This table holds calculated elastic constant C12 and Debye temperature for 13 crystals that contain tungsten. The method was SevenNet-l3i5, and the program was SevenNet 0.13.0.

```
crystal            C12 (GPa)  elastic Debye temperature (K)
CrW7N8 (P3m1)          115.4                          443.1
TaW2N3 (P-6m2)         282.4                          421.3
VWGe (I4mm)            205.0                          264.9
VWC (P3m1)             172.8                          409.4
Ta2Co9W (P-3m1)        201.1                          421.6
Ba2TiWO6 (P4/mmm)      115.6                          433.1
HfWN2 (P-3m1)          257.8                          390.6
TaWC (R3m)             169.2                          273.2
W5SiB2 (I4/mcm)        255.3                          363.9
AlW6Si (Pm-3)          179.9                          302.5
CrWMoN3 (R32)          248.6                          550.2
Ag3W (I4/mmm)          141.7                          226.4
HfWN2 (P-6m2)          318.9                          399.1
```

Elastic constant C12 ranges from 115.4 GPa for CrW7N8 to 318.9 GPa for HfWN2 (P-6m2). The table shows no clear tendency connecting Debye temperature with elastic constant C12. For the 5 crystals that contain nitrogen, the elastic constant C12 averages 244.6 GPa. The remaining crystals average 180.1 GPa.